**Crystals of three elements and their calculated density and volume per atom**

Calculations with WC in SIESTA supply the density and volume per atom of the 10 crystals of three elements shown below. The column of mean atomic mass is derived from the chemical formulae rather than from the calculations.

<table>
<tr><th>crystal</th><th>structure</th><th>density (g/cm³)</th><th>volume per atom (Å³)</th><th>mean atomic mass (u)</th></tr>
<tr><td>NaSnBi2</td><td>P4/mmm</td><td>8.031</td><td>28.9</td><td>140</td></tr>
<tr><td>Cu3AgI4</td><td>P-43m</td><td>5.974</td><td>28.0</td><td>101</td></tr>
<tr><td>GeSnSe2</td><td>R-3m</td><td>5.903</td><td>24.6</td><td>87</td></tr>
<tr><td>SrCaO2</td><td>P4/mmm</td><td>4.310</td><td>15.4</td><td>40</td></tr>
<tr><td>YVO4</td><td>I4_1/amd</td><td>4.276</td><td>13.2</td><td>34</td></tr>
<tr><td>MgAuF3</td><td>cubic perovskite</td><td>7.552</td><td>12.2</td><td>56</td></tr>
<tr><td>LuTaO4</td><td>P2/c</td><td>9.918</td><td>11.7</td><td>70</td></tr>
<tr><td>Zr2NbO6</td><td>P-3m1</td><td>6.418</td><td>10.7</td><td>41</td></tr>
<tr><td>Ti2CN</td><td>Pnnm</td><td>5.179</td><td>9.8</td><td>30</td></tr>
<tr><td>SiGeO4</td><td>I4_1md</td><td>5.192</td><td>8.8</td><td>27</td></tr>
</table>

The highest density in the table belongs to LuTaO4 (9.918 g/cm³). The lowest is that of YVO4 (4.276 g/cm³). Crystals with a higher mean atomic mass tend, on the whole, to have a higher density as well. Compare Cu3AgI4 and MgAuF3: the mean atomic mass is higher for Cu3AgI4 (101 u against 56 u), whereas the density of Cu3AgI4 is lower (5.974 g/cm³ against 7.552 g/cm³). This does not follow the tendency. The lower density of Cu3AgI4 compared with MgAuF3 follows from its volume per atom. At 28.0 Å³ against 12.2 Å³, this outweighs the heavier atoms of Cu3AgI4. The same irregularity appears in the comparison of GeSnSe2 with Zr2NbO6. Here the mean atomic mass of GeSnSe2 (87 u) is higher than that of Zr2NbO6 (41 u), and yet the density of GeSnSe2 is lower, 5.903 g/cm³ against 6.418 g/cm³. That GeSnSe2 is less dense than Zr2NbO6 is explained by the volume per atom. The value for GeSnSe2 is 24.6 Å³ and that for Zr2NbO6 is 10.7 Å³, which more than compensates for the heavier atoms of GeSnSe2.